Crystals of space group R3 that contain oxygen and their computed band gaps

Below are band gaps of 10 crystals of space group R3 that contain oxygen. They come from PBEsol calculations run in FLEUR. All structures come from an earlier relaxation with PBE. The formula of each crystal fixes its mean atomic mass. The calculations play no part in it.

```
crystal    mean atomic mass (u)  band gap (eV)
Al3GaO6                    24.7          4.513
ScAl2GaO6                  26.5          4.116
Al3InO6                    29.2          3.417
Mg2SiSnO6                  29.1          3.312
LuAlGa2O6                  43.7          3.207
AlGa2InO6                  37.7          2.345
ScIn3O6                    48.5          1.960
Li2GeTeO6                  31.0          1.765
ZrMn2SnO6                  41.6          0.952
TiFe2BiO6                  46.5          0.000
```

Al3GaO6 has the largest band gap in the table, at 4.513 eV. TiFe2BiO6 has the smallest, at 0.000 eV. On the whole, the mean atomic mass drops as the band gap rises. One exception involves LuAlGa2O6 and Li2GeTeO6. Of the two, LuAlGa2O6 has the larger band gap, 3.207 eV to 1.765 eV. Its mean atomic mass, at 43.7 u, is higher than the 31.0 u of Li2GeTeO6. The 5 crystals that contain aluminium have a mean band gap of 3.520 eV. The others average 1.598 eV.